For 7 crystals of three elements, the minimum direct gaps were calculated with GAM in VASP 6.6.1, and the results are collected in the following table. The crystal structures had been relaxed beforehand with HSE06. Unlike the other quantities, the mean atomic mass follows from the formula and is not a calculated result.

| crystal | structure | mean atomic mass (u) | minimum direct gap (eV) |
|---|---|---|---|
| CdSnO3 | R3c | 55.82 | 1.2 |
| Sr5TeSe4 | I4/m | 88.16 | 2.5 |
| CdCN2 | R-3m | 38.11 | 2.6 |
| ScGaN2 | R-3m | 35.67 | 2.7 |
| LaTaO4 | Cmc2_1 | 63.98 | 3.3 |
| TiSiO4 | P2_1 | 23.32 | 3.6 |
| SiGeO4 | P2_1 | 27.45 | 4.0 |

At one end of the range lies SiGeO4, with a minimum direct gap of 4.0 eV, and at the other end lies CdSnO3, with a minimum direct gap of 1.2 eV. A tendency is seen for the mean atomic mass to decrease as the minimum direct gap increases: crystals with a larger minimum direct gap mostly show a lower mean atomic mass. An exception is provided by LaTaO4 and CdCN2. The minimum direct gap is larger for LaTaO4, at 3.3 eV compared with 2.6 eV, yet the mean atomic mass of LaTaO4 is higher, at 63.98 u compared with 38.11 u.